### Values of volume per atom, band gap and density in crystals of three elements

The table below lists the volume per atom, band gap and density of 10 crystals of three elements, all calculated with PBE in CP2K.

```
crystal          structure  volume per atom (Å³)  band gap (eV)  density (g/cm³)
Ni2SiGe               Pmm2                 12.72            0.0             7.12
LaOs2Si2            I4/mmm                 18.06            0.0            10.58
PdPt2Si             P2_1/m                 16.51            0.0            13.20
LaGaNi4              P-6m2                 15.29            0.0             8.02
SrGa2In2              Imm2                 26.36            0.0             5.75
In2MoO6           P4_2/mnm                 12.87            0.7             6.04
Rb2MnSe2              Ibam                 34.84            1.2             3.66
MgZn2O3              I-4m2                 12.47            1.3             4.51
Ti2GeO6               C222                 19.31            3.6             2.53
CsCaF3    cubic perovskite                 19.32            6.9             3.95
```

If you separate out the 3 crystals that contain silicon, their mean band gap is 0.0 eV, compared with 2.0 eV for the rest. The density and the band gap mostly move in opposite directions here, with a higher density usually meaning a smaller band gap. The tendency does not hold for In2MoO6 and SrGa2In2. Although In2MoO6 has a higher density (6.04 g/cm³ against 5.75 g/cm³), its band gap (0.7 eV) is larger than that of SrGa2In2 (0.0 eV).